For 17 crystals of two elements, I calculated the density, mean nearest-neighbour distance and Fermi velocity with SCAN in VASP. The results are in the table below. The mean atomic mass follows from the formula alone and was not calculated.

| crystal | density (g/cm³) | mean atomic mass (u) | mean nearest-neighbour distance (Å) | mean Fermi velocity (×10⁵ m/s) |
|---|---|---|---|---|
| NiN (zinc blende) | 6.16 | 36 | 1.854 | 5.1 |
| Ge3C (P3m1) | 5.53 | 57 | 2.135 | 4.5 |
| GaN (WC type) | 7.03 | 42 | 2.151 | 5.2 |
| TaP2 (P6/mmm) | 9.30 | 81 | 2.536 | 7.5 |
| ScS (rock salt) | 3.61 | 39 | 2.606 | 7.5 |
| TaGa2 (P6/mmm) | 11.35 | 107 | 2.623 | 4.7 |
| RhGe (CsCl type) | 10.41 | 88 | 2.630 | 3.8 |
| ZnSe (rock salt) | 6.41 | 72 | 2.653 | 4.5 |
| CoAg (WC type) | 9.75 | 83 | 2.680 | 5.9 |
| SnS (P4_2/mmc) | 4.77 | 75 | 2.682 | 4.6 |
| MgAu (P4/nmm) | 10.25 | 111 | 2.716 | 9.7 |
| AlAg (WC type) | 6.92 | 67 | 2.745 | 9.9 |
| NbMo (Cmmm) | 9.38 | 94 | 2.774 | 7.8 |
| MgGa3 (Cu3Au type) | 5.58 | 58 | 2.906 | 13.7 |
| ScAg (CsCl type) | 6.50 | 76 | 2.939 | 5.8 |
| YRh (CsCl type) | 8.05 | 96 | 2.951 | 5.2 |
| InSb (rock salt) | 7.09 | 118 | 3.026 | 10.6 |

The mean atomic mass and the density tend to rise together: crystals with a higher mean atomic mass mostly show a higher density. This does not hold for SnS and GaN. The mean atomic mass of SnS is higher, at 75 u against 42 u, but its density is lower, at 4.77 g/cm³ against 7.03 g/cm³. One might expect SnS to be denser than GaN, since its atoms are heavier. They are, however, spread over more room (26.3 Å³ per atom against 9.9 Å³), and this accounts for its lower density. Another exception is InSb, whose mean atomic mass of 118 u is higher than that of RhGe (88 u), while its density (7.09 g/cm³) is nonetheless lower than the value for RhGe (10.41 g/cm³). Density is the mean atomic mass over the volume per atom. For InSb the mean atomic mass is the larger, but so is the volume per atom, 27.7 Å³ against 14.0 Å³ for RhGe, and the volume wins. That is why InSb is the less dense crystal. At 11.35 g/cm³, the density of TaGa2 is the highest in the table. That of ScS, at 3.61 g/cm³, is the lowest.